Calculated formation energy, volume per atom and density of crystals of two elements

Calculations with rev-vdW-DF2 in VASP gave the formation energy, volume per atom and density of 16 crystals of two elements, which the table reports. The calculations do not determine the mean atomic mass, which the formula gives.

```
crystal    structure  formation energy (eV/atom)  mean atomic mass (u)  volume per atom (Å³)  density (g/cm³)
Ba2N            R-3m                     -0.5921                 96.22                33.837            4.722
BeS         wurtzite                     -1.2224                 20.54                14.400            2.368
PbSe     zinc blende                     -0.2980                143.09                40.118            5.923
CaC2          I4/mmm                     -0.1136                 21.37                15.604            2.274
CoCl2           C2/m                     -0.6764                 43.28                20.029            3.588
PtTe2      CdI2 type                     -0.3759                150.09                25.090            9.934
SnSe2          Fd-3m                     -0.3486                 92.22                26.979            5.676
BeS            P-3m1                     -1.0933                 20.54                15.660            2.178
HS          wurtzite                      0.2347                 16.53                13.207            2.079
CoTe2           Pa-3                     -0.1971                104.71                20.656            8.418
BiI        CsCl type                     -0.0177                167.94                32.349            8.621
TiTe2           Pa-3                     -0.4725                101.02                26.343            6.368
CuBr2           C2/m                     -0.5342                 74.45                24.875            4.970
MnS2           Fd-3m                     -0.6854                 39.69                17.448            3.777
CrB         I4_1/amd                     -0.5349                 31.40                 8.241            6.328
VTe4            C2/c                     -0.1239                112.27                28.342            6.578
```

The density and the mean atomic mass tend to rise together: where the density is higher, the mean atomic mass is mostly higher as well. Compared with Ba2N, CrB has a higher density (6.328 g/cm³ against 4.722 g/cm³) but a mean atomic mass that is lower (31.40 u against 96.22 u). This pair runs against the tendency.

The lower density of Ba2N comes from its larger volume per atom: 33.837 Å³, compared with 8.241 Å³ for CrB. This outweighs the heavier atoms of Ba2N. The comparison of CoTe2 with PbSe gives a further exception. Although the density of CoTe2 is higher (8.418 g/cm³ against 5.923 g/cm³), its mean atomic mass is lower than that of PbSe (104.71 u against 143.09 u). Although the atoms of PbSe are heavier than those of CoTe2, PbSe is the less dense crystal. The reason is the volume per atom, 40.118 Å³ for PbSe and 20.656 Å³ for CoTe2. Density is mean atomic mass divided by this volume. A similar density does not imply a similar mean atomic mass: TiTe2 has 6.368 g/cm³ and 101.02 u, CrB has 6.328 g/cm³ and 31.40 u.